# Density of states near the Fermi level and distance to the site's neighbours of point defects in crystals that contain nitrogen

This table covers 20 point defects in crystals that contain nitrogen and gives density of states near the Fermi level and distance to the site's neighbours for each. The values come from PBEsol calculations run in VASP.

```
crystal   crystal structure                      defect  DOS within 0.4 eV of the Fermi level (states/eV per atom)  mean distance to neighbours (Å)
TiTaN2                  P-6                    16.7% Bi                                                       0.40                           2.4262
ZrTa2N3               P-6m2                    5.56% Cl                                                       0.41                           2.4262
HfTiCN                  R3m   S-doped, cell of 28 atoms                                                       0.30                           2.4079
NbN                 WC type                     12.5% S                                                       0.17                           2.3314
WN                  WC type   O-doped, cell of 36 atoms                                                       0.46                           2.3071
Ta8N5                P4/mmm                    6.25% Sb                                                       0.49                           2.3000
WMoN2                Pmn2_1                     12.5% O                                                       0.45                           2.2338
GaW3N                 Pm-3m                       25% S                                                       0.43                           2.2190
RuMo7N8               P-3m1                    4.76% Nb                                                       0.48                           2.2103
ScN               rock salt                     3.7% Hf                                                       0.06                           2.2028
NbMoN2                P-6m2                     6.25% C                                                       0.37                           2.1918
TiVCN                   R3m                       25% O                                                       0.36                           2.1893
Hf3Ti2N5               R-3m                    16.7% Sn                                                       0.35                           2.1853
TaN                   P-62m   B-doped, cell of 36 atoms                                                       0.12                           2.1601
Ta2NbN3                 P-6                    16.7% Ti                                                       0.10                           2.1442
HfTi3N2              Pmn2_1                       25% C                                                       0.54                           2.1372
ZrWN2                   P-6                    11.1% Hf                                                       0.16                           2.1015
B2PN                   P3m1  Te-doped, cell of 48 atoms                                                       0.07                           2.0826
Ga6PN5                 P3m1                       20% O                                                       0.14                           2.0370
Fe3PdN                Pm-3m                     12.5% O                                                       0.93                           1.9357
```

Distance to the site's neighbours and density of states near the Fermi level show no clear relation in this table. In distance to the site's neighbours, GaW3N with 25% S and ScN with 3.7% Hf are close, at 2.2190 Å and 2.2028 Å. In density of states near the Fermi level they are far apart, at 0.43 states/eV per atom and 0.06 states/eV per atom.